Band gap and shear modulus across crystals that contain magnesium

Logged here are 6 crystals that contain magnesium with their band gap and shear modulus, computed at the rVV10 level using VASP.

| crystal | structure | band gap (eV) | shear modulus (GPa) |
|---|---|---|---|
| Mg3BN3 | P4/mmm | 0.23 | 55 |
| MgH2O2 | P-3m1 | 4.20 | 42 |
| MgGa2Se4 | R-3m | 0.00 | 17 |
| Mg2AsPSe6 | R3 | 1.30 | 17 |
| MgAsSe3 | R-3 | 1.05 | 16 |
| MgSc2Se4 | R-3m | 1.41 | 9 |

In this table there is no clear relation between band gap and shear modulus. For shear modulus, the extremes are Mg3BN3 at 55 GPa and MgSc2Se4 at 9 GPa, the former being the highest and the latter the lowest in the set.